## Calculated longitudinal speed of sound and maximum zone-centre phonon frequency without LO shift of crystals of space group Cmmm

The table below gives the longitudinal speed of sound and maximum zone-centre phonon frequency without LO shift of 10 crystals of space group Cmmm, as calculated with PBEsol in Quantum ESPRESSO 7.5.

| crystal | longitudinal speed of sound (km/s) | max. phonon at Γ, no LO shift (cm⁻¹) |
|---|---|---|
| TaMo | 5.05 | 227 |
| TaNbMo2 | 5.39 | 240 |
| TaMo3 | 5.80 | 259 |
| Al3Pd5 | 5.54 | 363 |
| Al3Pt5 | 4.72 | 372 |
| YAlIn2N4 | 6.81 | 595 |
| Ta3VC4 | 7.08 | 756 |
| RuWO4 | 6.95 | 775 |
| Si2GeSnO8 | 8.88 | 861 |
| ScPO4 | 9.88 | 862 |

As a rule, the maximum zone-centre phonon frequency without LO shift and the longitudinal speed of sound rise together in this table, although individual crystals may depart from this. An exception is found in Al3Pt5 and TaNbMo2. The maximum zone-centre phonon frequency without LO shift of Al3Pt5 is higher (372 cm⁻¹ against 240 cm⁻¹), but its longitudinal speed of sound, at 4.72 km/s, is lower than that of TaNbMo2, at 5.39 km/s. The values of maximum zone-centre phonon frequency without LO shift lie between 227 cm⁻¹, found for TaMo, and 862 cm⁻¹, found for ScPO4. The mean maximum zone-centre phonon frequency without LO shift is 833 cm⁻¹ for the 3 crystals that contain oxygen, as against 402 cm⁻¹ for the rest of the table.